This table summarises the surface energy, work function and mean nearest-neighbour distance of 10 films with (110) faces. Each value comes from a PBE calculation run in SIESTA.

```
crystal       crystal structure    film  surface energy (J/m²)  work function (eV)  mean nearest-neighbour distance (Å)
Li(110)                     fcc   6.1 Å                   0.62                 2.4                                 2.97
In(110)                     bcc  21.5 Å                   0.33                 3.6                                 3.28
Co(110)                     fcc   6.2 Å                   2.89                 4.0                                 2.38
WP(110)                  I4_1md   6.8 Å                   1.89                 4.2                                 2.38
Ru(110)                     fcc   5.4 Å                   2.92                 4.2                                 2.59
Cu(110)                     fcc   5.0 Å                   1.95                 4.2                                 2.51
Ta(110)                     bcc  20.9 Å                   2.58                 4.3                                 2.84
Fe2CoNi(110)             P4/mmm   8.1 Å                   2.25                 4.4                                 2.41
AlRu(110)             CsCl type   4.2 Å                   2.50                 4.6                                 2.60
IrRu(110)                P4/mmm   9.5 Å                   3.35                 4.8                                 2.65
```

Within this set, knowing the surface energy of a crystal says little about its mean nearest-neighbour distance.